# Table of surface energy and electron affinity for a set of films that contain titanium

This report covers 18 films that contain titanium. Their surface energy and electron affinity were obtained from PBE calculations carried out in VASP 6.6.1 and are given in the following table.

```
crystal	crystal structure	film	surface energy (J/m²)	electron affinity (eV)
TiC(110)	zinc blende	11.7 Å	1.880	3.4
TiCoSb(110)	half-Heusler	8.3 Å	1.722	4.1
HfTiSi2C4(11-20)	P3m1	6.5 Å	1.502	3.1
TiPtSiGe(100)	Pmn2_1	3.6 Å	1.259	4.0
TiO2(001)	P4_2/mnm	8.9 Å	0.991	3.9
TiSiO4(010)	Cmmm	15.9 Å	0.947	6.6
MgTiCu2O4(010)	C2/m	7.6 Å	0.933	4.1
Sr2ZrTiO6(100)	I4/m	11.4 Å	0.931	3.1
ZrTiO4(010)	P2_12_12	5.1 Å	0.896	3.8
TiNbO4(001)	P2_1/c	5.1 Å	0.884	4.3
NaLaTi2O6(100)	I-42m	8.2 Å	0.867	3.9
TiWO4(001)	P2_1/c	5.0 Å	0.859	4.4
TiSnPb2O6(100)	I4/m	8.5 Å	0.797	4.1
LaTiTaO6(11-20)	P312	5.3 Å	0.782	3.9
Ti2PBr(11-20)	P-6m2	5.0 Å	0.779	4.2
KLaTi2O6(100)	I-42m	11.1 Å	0.720	3.6
TiZnO3(0001)	R-3	9.4 Å	0.485	3.2
MgTiO3(100)	C2/m	12.7 Å	0.247	4.2
```

Among all entries, the surface energy is highest for TiC(110), with 1.880 J/m², and lowest for MgTiO3(100), with 0.247 J/m². Within this set of crystals, the electron affinity gives no reliable indication of the surface energy. Averaged over the 13 crystals that contain oxygen, the surface energy is 0.795 J/m². For the remaining crystals the mean is 1.428 J/m².